The following 6 films that contain oxygen are shown with minimum direct gap, electron affinity and ionisation energy. The calculations used PBE and were run in SIESTA. The crystal structures used here were relaxed beforehand with LDA.

| crystal | crystal structure | film | minimum direct gap (eV) | electron affinity (eV) | ionisation energy (eV) |
|---|---|---|---|---|---|
| GaAgO2(11-20) | P3m1 | 7.7 Å | 0.95 | 5.0 | 5.838 |
| CdSnO3(0001) | R-3 | 9.9 Å | 1.85 | 4.4 | 6.231 |
| HfTiO4(100) | P-42_1m | 9.3 Å | 3.04 | 4.3 | 7.316 |
| CaMoO4(001) | I4_1/a | 5.5 Å | 3.61 | 3.5 | 7.067 |
| SiO2(110) | I-4 | 6.2 Å | 3.64 | 4.3 | 7.965 |
| ScAlO3(11-20) | R3c | 10.1 Å | 3.98 | 2.5 | 6.509 |

The electron affinity ranges from 2.5 eV for ScAlO3(11-20) to 5.0 eV for GaAgO2(11-20). Crystals with a larger electron affinity mostly have a smaller minimum direct gap. Compare SiO2(110) and CaMoO4(001). The electron affinity is larger for SiO2(110) (4.3 eV) than for CaMoO4(001) (3.5 eV). The minimum direct gap is larger for SiO2(110) (3.64 eV) than for CaMoO4(001) (3.61 eV).